Calculated densities of states near the Fermi level of crystals of space group P3m1

For 7 crystals of space group P3m1, we calculated densities of states near the Fermi level with rVV10, using Quantum ESPRESSO. The results are given in the following table. Note on the table: the mean atomic mass follows from the formula and is not an output of the calculations.

| crystal | mean atomic mass (u) | DOS within 0.2 eV of the Fermi level (states/eV per atom) |
|---|---|---|
| WSnTe4 | 135 | 0.681 |
| Hf3Te2Se4 | 123 | 0.157 |
| WSnSe4 | 103 | 0.332 |
| Sn3Te2Se4 | 103 | 0.396 |
| WMoN2 | 77 | 0.706 |
| WSnS4 | 72 | 0.265 |
| TiC | 30 | 0.511 |

Among these crystals, WMoN2 has the highest density of states near the Fermi level (0.706 states/eV per atom), while Hf3Te2Se4 has the lowest (0.157 states/eV per atom). For these crystals, knowing the density of states near the Fermi level says little about the mean atomic mass.